Using GPAW with HSE06@PBE, we calculated the band gaps of 12 crystals of space group I4mm. The table summarizes the values. All calculations used structures that had been relaxed beforehand with PBE. The mean atomic mass in the table is not a result of the calculations. It follows directly from the formula.

\begin{tabular}{lrr}
\hline
crystal & mean atomic mass (u) & band gap (eV) \\
\hline
La3LuCl4O4 & 66.5 & 6.56 \\
Ba3SrI4F4 & 90.3 & 5.21 \\
CaLaInO4 & 51.1 & 4.29 \\
Rb2TaNbO6 & 54.1 & 3.85 \\
Li3AgBrCl3 & 39.4 & 3.80 \\
SrLi2TaNbO7 & 40.6 & 3.52 \\
ZrSnPb2O6 & 72.0 & 3.43 \\
HfWO5 & 63.2 & 3.27 \\
ZrWO5 & 50.7 & 3.17 \\
TaNbO5 & 50.6 & 3.15 \\
Ca4BiAsO & 65.7 & 1.95 \\
Na4MgTe2BrCl & 54.1 & 1.30 \\
\hline
\end{tabular}

There is no clear connection between the mean atomic mass and the band gap of these crystals. The band gap ranges from 1.30 eV for Na4MgTe2BrCl to 6.56 eV for La3LuCl4O4.